Table of net spin moment per atom and density of states near the Fermi level for films with (110) faces

The net spin moment per atom and density of states near the Fermi level shown here for 10 films with (110) faces are calculated values. VASP 6.6.1 was used, with PBEsol as the method.

```
crystal         crystal structure                     film  net moment per atom (μB)  DOS within 0.2 eV of the Fermi level (states/eV per atom)
Fe5Co2Ni3(110)               P2/m                    4.3 Å                       1.9                                                       1.03
Fe3Co5Pt2(110)                  –  10 Å, Pt at the surface                       1.7                                                       0.92
Fe4CoPt5(110)              P4/mmm                    5.7 Å                       1.6                                                       1.14
MnRh2Sn(110)              Heusler                    8.8 Å                       1.1                                                       0.59
MnZn2Au(110)               P4/mmm                    3.9 Å                       0.9                                                       0.66
TiFeRh2(110)                    –   8 Å, Ti at the surface                       0.9                                                       1.03
MnBe2Co(110)              Heusler                    7.4 Å                       0.8                                                       0.62
CoNiPt2(110)                    –   8 Å, Ni at the surface                       0.8                                                       1.39
AlCo2Cu2(110)                Imm2                    6.2 Å                       0.6                                                       0.79
Ti5Al3Cu2(110)                  –  10 Å, Cu at the surface                       0.3                                                       1.10
```

No clear relation between net spin moment per atom and density of states near the Fermi level is seen in this table. The density of states near the Fermi level of CoNiPt2(110), 1.39 states/eV per atom, is the highest value in the table. At the other end, 0.59 states/eV per atom is obtained for MnRh2Sn(110).